## Calculated surface energy and mean nearest-neighbour distance of films with (110) faces that contain palladium

The table below lists the surface energy and mean nearest-neighbour distance of 11 films with (110) faces that contain palladium, as calculated with PET-MAD-S 1.6 in UPET.

| crystal | crystal structure | film | surface energy (J/m²) | mean nearest-neighbour distance (Å) |
|---|---|---|---|---|
| LiCuPd2(110) | Heusler | 6.4 Å | 1.41 | 2.52 |
| LiPd2Ge(110) | Heusler | 8.5 Å | 0.90 | 2.54 |
| PdPb4(110) | Ccce | 8.8 Å | 0.52 | 2.78 |
| Zn2PdPt(110) | Pmmm | 4.4 Å | 1.37 | 2.61 |
| AuPd(110) | P4/mmm | 6.0 Å | 1.36 | 2.80 |
| Li2GaPd(110) | F-43m | 6.4 Å | 0.96 | 2.54 |
| YPdGe(110) | half-Heusler | 4.5 Å | 1.17 | 2.59 |
| LiGaPd2(110) | Heusler | 10.5 Å | 1.15 | 2.56 |
| PdAsSe(110) | P2_13 | 8.6 Å | 0.79 | 2.42 |
| Pd(110) | fcc | 12.3 Å | 1.85 | 2.71 |
| CuPd(110) | CsCl type | 14.7 Å | 1.65 | 2.57 |

Of the crystals in the table, AuPd(110) has the largest mean nearest-neighbour distance, at 2.80 Å, and PdAsSe(110) the smallest mean nearest-neighbour distance, at 2.42 Å. Sorting the table by surface energy does not bring the mean nearest-neighbour distance into any recognisable order.